Calculations with PBEsol in VASP 6.6.1 gave the density and lattice parameter a of the 7 crystals with the zinc-blende structure that contain oxygen listed here. The column of mean atomic masses was obtained from the formulas, not from the calculations.

| crystal | density (g/cm³) | mean atomic mass (u) | a (Å) |
|---|---|---|---|
| MgO | 2.805 | 20.2 | 4.569 |
| GdO | 7.692 | 86.6 | 5.309 |
| SrO | 4.024 | 51.8 | 5.551 |
| CaO | 2.667 | 28.0 | 5.189 |
| MnO | 4.493 | 35.5 | 4.716 |
| PbO | 8.571 | 111.6 | 5.572 |
| TiO | 4.404 | 31.9 | 4.584 |

The lattice parameter a ranged from 4.569 Å for MgO to 5.572 Å for PbO. The table showed a tendency for crystals of higher mean atomic mass to have a larger lattice parameter a. Compared with SrO, GdO had a higher mean atomic mass, 86.6 u against 51.8 u, but a smaller lattice parameter a, 5.309 Å against 5.551 Å, contrary to the tendency. Where a single element was replaced by the one below it in its group, the lattice parameter a increased each time (MgO 4.569 Å, CaO 5.189 Å, SrO 5.551 Å).